Crystals of space group Cm: band gap, effective electron mass and effective hole mass

The band gap, effective electron mass and effective hole mass shown here for 8 crystals of space group Cm are calculated values. SIESTA was used, with PBEsol as the method. The calculations were done on structures that had previously been relaxed with r2SCAN. Mean atomic masses are taken from the formulas and are not results of the calculations.

| crystal | mean atomic mass (u) | band gap (eV) | electron mass (mₑ) | hole mass (mₑ) |
|---|---|---|---|---|
| Ta2O5 | 63.13 | 2.96 | 2.277 | 2.165 |
| Sc2NbSbO8 | 36.05 | 3.01 | 0.975 | 6.609 |
| Cs4Te5Se | 124.86 | 0.45 | 0.428 | 1.998 |
| AlGa3B2N6 | 28.48 | 2.88 | 0.387 | 0.657 |
| Y2ScInN4 | 49.20 | 0.84 | 0.356 | 0.525 |
| GaB3P4 | 28.26 | 0.38 | 0.327 | 0.277 |
| Al2GaIn3N6 | 46.02 | 0.98 | 0.145 | 0.413 |
| Mg3Zn4Cd2Se9 | 70.56 | 1.40 | 0.113 | 0.293 |

In general, the effective hole mass is larger where the band gap is larger. Mg3Zn4Cd2Se9 and Cs4Te5Se go against this. Although the band gap of Mg3Zn4Cd2Se9 (1.40 eV) is larger than that of Cs4Te5Se (0.45 eV), a smaller effective hole mass is obtained for Mg3Zn4Cd2Se9: 0.293 mₑ against 1.998 mₑ. Of all crystals in the table, GaB3P4 has the smallest band gap (0.38 eV) and Sc2NbSbO8 the largest (3.01 eV). For Ta2O5 and Sc2NbSbO8, almost equal values of band gap are found, 2.96 eV and 3.01 eV, while the effective hole mass differs clearly: 2.165 mₑ against 6.609 mₑ.